Using VASP 6.6.1 and PBE+U, we calculated the volume per atom, net spin moment per atom, formation energy and band gap on the k-point mesh for 13 crystals of space group R-3m that contain oxygen, and the table shows the results. Zero stands for any gap under 0.1 eV.

```
crystal      volume per atom (Å³)  net moment per atom (μB)  formation energy (eV/atom)  gap on the k-point mesh (eV)
Ba5Nb4MnO15                 14.40                     0.219                       -3.18                          0.00
Li2Ti3MnO8                  11.24                     0.000                       -3.06                          1.16
NbV3Cu2O8                   11.58                     0.000                       -2.18                          0.60
Na2V3SeO8                   12.18                     0.357                       -2.09                          0.58
Na2Cr3BiO8                  12.66                     0.000                       -2.05                          0.74
NbCr3Ag2O8                  12.53                     0.643                       -2.01                          1.32
Na2Mn3AsO8                  11.89                     0.000                       -1.93                          0.43
KMn2O3                      17.30                     1.333                       -1.84                          0.20
K2MnSe2O6                   16.31                     0.000                       -1.77                          3.67
Rb2MnSe2O6                  17.36                     0.000                       -1.76                          3.76
Cs2MnSe2O6                  19.04                     0.000                       -1.75                          3.81
Li4Co3RuO8                   9.26                     0.687                       -1.72                          0.00
Zn2Fe3NiO8                  10.95                     1.143                       -1.62                          0.00
```

Here band gap on the k-point mesh and net spin moment per atom pull in opposite directions. Where the band gap on the k-point mesh is larger, the net spin moment per atom is usually smaller. NbCr3Ag2O8 and Na2Mn3AsO8 go against this trend. NbCr3Ag2O8 has the larger band gap on the k-point mesh (1.32 eV against 0.43 eV), yet its net spin moment per atom is larger, at 0.643 μB against 0.000 μB. Down the group, the band gap on the k-point mesh climbs steadily: K2MnSe2O6 3.67 eV, Rb2MnSe2O6 3.76 eV, Cs2MnSe2O6 3.81 eV.